This entry collects the mean nearest-neighbour distance and surface energy of 18 films that contain germanium. The values are results of PET-OMat-S calculations performed with UPET.

| crystal | crystal structure | film | mean nearest-neighbour distance (Å) | surface energy (J/m²) |
|---|---|---|---|---|
| NiPtSiGe(010) | P2_1/m | 5.3 Å | 2.3296 | 1.31 |
| CoNiSiGe(010) | Pmn2_1 | 10.5 Å | 2.3201 | 1.85 |
| NiPdGe2(100) | Pmn2_1 | 8.8 Å | 2.4059 | 1.10 |
| MnAlGe(001) | P4/nmm | 11.7 Å | 2.5822 | 1.11 |
| MgGeN2(10-10) | R-3m | 5.1 Å | 1.8556 | 1.37 |
| MnGe(001) | P2_13 | 4.8 Å | 2.4026 | 1.12 |
| HfTiSi2Ge2(110) | F222 | 4.4 Å | 2.6107 | 1.08 |
| CaNi2Ge2(100) | I4/mmm | 6.1 Å | 2.4535 | 1.09 |
| Ti2Ag2SiGe(100) | Pmn2_1 | 3.8 Å | 2.6014 | 1.23 |
| ScAuGe(110) | half-Heusler | 6.7 Å | 2.6966 | 1.27 |
| CoIrSiGe(100) | P2_1 | 9.3 Å | 2.3332 | 1.39 |
| Si3Ge3SnC(010) | Cm | 9.5 Å | 2.1930 | 0.68 |
| BaAg2Ge2(100) | I4/mmm | 6.8 Å | 2.7759 | 0.66 |
| Ge5C(100) | Imm2 | 7.6 Å | 2.1426 | 0.83 |
| Fe3Ge2(11-20) | P-6m2 | 3.9 Å | 2.4185 | 1.30 |
| Si5Ge2C(100) | I-4 | 13.2 Å | 2.1283 | 1.38 |
| Ge5C3(010) | Cm | 5.0 Å | 1.8867 | 0.28 |
| Pd2SiGe(010) | Pmc2_1 | 18.5 Å | 2.4698 | 1.28 |

The values of surface energy lie between 0.28 J/m², found for Ge5C3(010), and 1.85 J/m², found for CoNiSiGe(010). No clear relation between the surface energy and the mean nearest-neighbour distance can be discerned in this table.